# Crystals that contain arsenic and their calculated volume per atom, formation energy and density

In this exercise we examine 15 crystals that contain arsenic. The table reports their volume per atom, formation energy and density, each calculated with PBE as implemented in VASP 6.6.1.

```
crystal,structure,volume per atom (Å³),formation energy (eV/atom),density (g/cm³)
AlPd2Ir2As,P4mm,15.963,-0.34,12.122
Nb8As7P,P1,17.491,-0.73,7.706
Mg3Hg3As2P,P-6,21.692,-0.15,7.277
GaAs,P4/mmm,20.299,0.18,5.916
AuB3As3,Pm,18.658,0.40,5.774
Y2Sc3InAs6,Cm,22.677,-1.13,5.352
Ga2In2Sb3As,Cm,31.521,-0.14,5.329
Cu2SiAsP,P4mm,16.490,0.19,5.258
Ga4SbAs2P,Pmm2,24.468,-0.29,4.933
Cd2AsI,P3m1,35.992,-0.31,4.921
GaIn4As2P3,I-4m2,26.516,-0.25,4.833
Zn3Ge3As4F4,Imm2,21.172,-0.71,4.424
Cs2NbAsP,Immm,38.130,-0.05,4.047
MgAgAsS3,Cc,22.614,-0.53,3.712
K4ZnAs2,R-3m,37.576,-0.46,2.346
```

In most cases, the crystals whose volume per atom is larger are those whose density is lower. The tendency does not hold in every case. Compare Mg3Hg3As2P and Cu2SiAsP: the former has the larger volume per atom (21.692 Å³ against 16.490 Å³), but its density is higher (7.277 g/cm³ against 5.258 g/cm³). Density is the mean atomic mass divided by the volume per atom. For Mg3Hg3As2P the volume per atom is larger than for Cu2SiAsP, but the mean atomic mass is also larger, 95.06 u against 52.21 u, and by enough to make Mg3Hg3As2P the denser crystal. The density is highest for AlPd2Ir2As, which reaches 12.122 g/cm³, and lowest for K4ZnAs2, which has 2.346 g/cm³.

With PBE, calculated volumes generally exceed measured ones by a small amount, so that densities come out slightly too low.